For 16 crystals that contain nickel, LAK calculations in VASP yield the maximum atomic spin moments shown in the table. A prior PBEsol relaxation fixes the structures used here. Unlike the other columns, the mean atomic mass follows from the formula rather than from the calculations.

```
crystal             mean atomic mass (u)  max. spin moment of an atom (μB)
KNaNiF4 (I4mm)                      28.1                               1.8
Ni3P2O8 (P2_1/c)                    28.2                               1.7
CrNiF4 (Cmmm)                       31.1                               2.3
TiMnNiO4 (Imma)                     32.2                               4.4
K2NiO2 (I4/mmm)                     33.8                               1.3
Ni3TeO6 (R3)                        40.0                               1.7
Fe4Co3Ni (P4/mmm)                   57.4                               3.1
MnCoNi2 (Pmm2)                      57.8                               3.6
FeCo2Ni (P4/mmm)                    58.1                               3.0
NiCu (CsCl type)                    61.1                               0.5
NiCu (R-3m)                         61.1                               0.6
Cs2NiO2 (I4/mmm)                    71.3                               1.3
MnInNiCu (P4/nmm)                   73.0                               3.9
Mn2Ni5Pt (P4/mmm)                   74.8                               3.7
Co3NiCu3Hg (P-6m2)                  78.3                               2.0
NiAg (NiAs type)                    83.3                               0.7
```

The table shows no clear relation between the maximum atomic spin moment and the mean atomic mass. Crystals that contain manganese, 4 in all, average 3.9 μB in maximum atomic spin moment, against 1.7 μB for the remainder.